Comparison of density of states near the Fermi level, surface energy and mean nearest-neighbour distance across films that contain nitrogen

The following values of density of states near the Fermi level, surface energy and mean nearest-neighbour distance were computed for 10 films that contain nitrogen. All calculations were performed with PBE in VASP.

| crystal | crystal structure | film | DOS within 0.2 eV of the Fermi level (states/eV per atom) | surface energy (J/m²) | mean nearest-neighbour distance (Å) |
|---|---|---|---|---|---|
| TaNbCN(100) | Imm2 | 4.5 Å | 0.7 | 2.771 | 2.106 |
| NbMoN2(11-20) | P6_3/mmc | 4.3 Å | 0.6 | 2.458 | 2.067 |
| VN(10-10) | NiAs type | 7.1 Å | 0.7 | 2.058 | 2.007 |
| MoN(101) | I4/mmm | 5.5 Å | 0.8 | 1.917 | 1.920 |
| TiNb2CN2(10-10) | P-3m1 | 8.1 Å | 0.5 | 2.372 | 2.043 |
| ZrHfCN(11-20) | P3m1 | 9.6 Å | 0.4 | 2.733 | 2.195 |
| Hf2TiCN2(10-10) | P-3m1 | 8.3 Å | 0.4 | 2.727 | 2.079 |
| Zr2HfN3(110) | I4/mmm | 9.2 Å | 0.4 | 1.449 | 2.212 |
| Hf2TiN3(010) | Immm | 4.5 Å | 0.6 | 1.459 | 2.177 |
| Zr2HfCN2(001) | Immm | 4.9 Å | 0.4 | 2.448 | 2.235 |

If the crystals are compared pairwise, the one with the larger mean nearest-neighbour distance mostly has the lower density of states near the Fermi level. The trend does not hold for TaNbCN(100) and TiNb2CN2(10-10): although TaNbCN(100) has the larger mean nearest-neighbour distance of the two (2.106 Å against 2.043 Å), its density of states near the Fermi level of 0.7 states/eV per atom is higher than the 0.5 states/eV per atom of TiNb2CN2(10-10). The mean nearest-neighbour distance ranges from 1.920 Å for MoN(101) to 2.235 Å for Zr2HfCN2(001). If NbMoN2(11-20) is compared with Hf2TiCN2(10-10), the values of mean nearest-neighbour distance, 2.067 Å and 2.079 Å, are seen to be close, while those of density of states near the Fermi level, 0.6 states/eV per atom and 0.4 states/eV per atom, are not.